### Results for point defects in crystals that contain barium: substitution energy, density of states near the Fermi level and change in volume per atom

This memo reports the substitution energy, density of states near the Fermi level and change in volume per atom of 11 point defects in crystals that contain barium. All values were calculated with PBE using VASP.

```
crystal    crystal structure                                                                 defect  substitution energy (eV)  DOS within 0.4 eV of the Fermi level (states/eV per atom)  change in volume (%)
BaTi2As2O             P4/mmm                                              N-doped, cell of 24 atoms                       2.3                                                       0.59                 −0.28
BaAl2P2             P6_3/mmc                                             Ge-doped, cell of 30 atoms                       1.5                                                       0.15                  0.99
BaCaAl8                 Cmmm                                              K-doped, cell of 40 atoms                       1.3                                                       0.28                 −0.52
Ba2TaSnO6             P4/mmm                                             Sb-doped, cell of 40 atoms                       0.9                                                       0.09                  1.08
BaRu2As2              I4/mmm                                             Si-doped, cell of 25 atoms                       0.2                                                       0.41                 −0.59
BaPtP                  P2_13                                             Sr-doped, cell of 24 atoms                       0.1                                                       0.40                 −0.85
Ba3N                P6_3/mcm                                             Sr-doped, cell of 24 atoms                       0.0                                                       0.86                 −1.31
Ba5Si3                P4/ncc                                             La-doped, cell of 32 atoms                      −0.1                                                       0.64                 −1.50
BaAlGe                 P-6m2  Zn-doped, +2.25% biaxial strain in the (0001) plane, cell of 24 atoms                      −0.2                                                       0.54                 −0.42
BaCaNb2O6               P4mm                                             Sr-doped, cell of 40 atoms                      −0.4                                                       0.27                  0.07
BaYCu2O5              P4/mmm                                             Li-doped, cell of 36 atoms                      −1.7                                                       0.45                 −0.28
```

The largest change in volume per atom in the table belongs to Sb-doped Ba2TaSnO6 (1.08 %). The smallest belongs to La-doped Ba5Si3 (−1.50 %). In general, crystals with a larger change in volume per atom have a lower density of states near the Fermi level, although the relation is not strict. This does not hold for N-doped BaTi2As2O and Sr-doped BaPtP. The change in volume per atom is −0.28 % for N-doped BaTi2As2O and −0.85 % for Sr-doped BaPtP, whereas the density of states near the Fermi level is 0.59 states/eV per atom for N-doped BaTi2As2O and 0.40 states/eV per atom for Sr-doped BaPtP, so that the density of states near the Fermi level of N-doped BaTi2As2O is higher. Separating the 4 crystals that contain oxygen from the rest gives mean changes in volume per atom of 0.15 % and −0.60 %, respectively. The defects are treated as neutral, and the energies are referenced to the pure elements as the source and sink of atoms.